Table of density, band gap and volume per atom for crystals of space group Pm-3m that contain tellurium

The density, band gap and volume per atom given here for 9 crystals of space group Pm-3m that contain tellurium are calculated values, obtained with PBE in GPAW. The mean atomic mass follows from the composition and is therefore not a calculated result.

| crystal | density (g/cm³) | mean atomic mass (u) | band gap (eV) | volume per atom (Å³) |
|---|---|---|---|---|
| Mg3ZnTe4 | 5.2 | 81.09 | 0.00 | 25.98 |
| Ge4Te3Se | 6.0 | 94.04 | 0.00 | 25.95 |
| BaCd3Te4 | 6.1 | 123.12 | 0.00 | 33.64 |
| Li3TlTe3 | 4.6 | 86.86 | 0.00 | 31.11 |
| SrPb3Te4 | 7.0 | 152.45 | 0.90 | 35.99 |
| BaPb3Te4 | 7.0 | 158.67 | 0.98 | 37.73 |
| Li8Te3O | 3.3 | 37.86 | 1.53 | 18.89 |
| Ba4TeSe3 | 4.8 | 114.23 | 1.84 | 39.11 |
| Ba4TeS3 | 4.4 | 96.64 | 1.94 | 36.46 |

Values of volume per atom extend from 18.89 Å³, calculated for Li8Te3O, up to 39.11 Å³, calculated for Ba4TeSe3. A general tendency is observed for the volume per atom and the mean atomic mass to rise together.

The tendency is not followed by Ba4TeSe3 and SrPb3Te4. Although the volume per atom of Ba4TeSe3 is larger (39.11 Å³ against 35.99 Å³), its mean atomic mass is lower than that of SrPb3Te4 (114.23 u against 152.45 u). A further exception is formed by Ba4TeS3 and BaCd3Te4: Ba4TeS3 has the larger volume per atom of the two (36.46 Å³ against 33.64 Å³), yet its mean atomic mass is lower than that of BaCd3Te4 (96.64 u against 123.12 u). The 4 crystals that contain barium have a mean volume per atom of 36.73 Å³, against 27.58 Å³ for the remaining ones. Although the volume per atom is almost equal for SrPb3Te4 (35.99 Å³) and Ba4TeS3 (36.46 Å³), the mean atomic mass differs markedly, being 152.45 u and 96.64 u respectively.